Calculations with HSE03 in the unnamed code were carried out for 8 crystals that contain hafnium. The table lists the resulting band gaps. The crystal structures had been relaxed with PBE beforehand. The mean atomic mass column was taken from the formula, not from the calculations.

| crystal | mean atomic mass (u) | band gap (eV) |
|---|---|---|
| Cs2HfCl6 (Fm-3m) | 73 | 5.348 |
| Sr4Hf3O10 (I4/mmm) | 62 | 4.975 |
| SrCaHf2O6 (Pmm2) | 58 | 5.058 |
| ZrHfTi2S8 (Amm2) | 52 | 0.790 |
| Sr2HfTiO6 (Pmm2) | 50 | 3.857 |
| ZrHfNb2O8 (C222) | 49 | 0.000 |
| Zr3HfO8 (C2/m) | 48 | 4.934 |
| HfTi3O8 (C2/m) | 38 | 3.182 |

Crystals with a larger band gap generally had a higher mean atomic mass as well. Against the tendency, Zr3HfO8 shows a larger band gap than ZrHfTi2S8 (4.934 eV vs. 0.790 eV), while its mean atomic mass is lower (48 u vs. 52 u).

Comparing HfTi3O8 with ZrHfNb2O8 gave one more exception. For HfTi3O8, the band gap was larger (3.182 eV as opposed to 0.000 eV), whereas the mean atomic mass was lower (38 u as opposed to 49 u). The mean band gap was 1.908 eV among the 3 crystals that contain zirconium and 4.484 eV among the rest.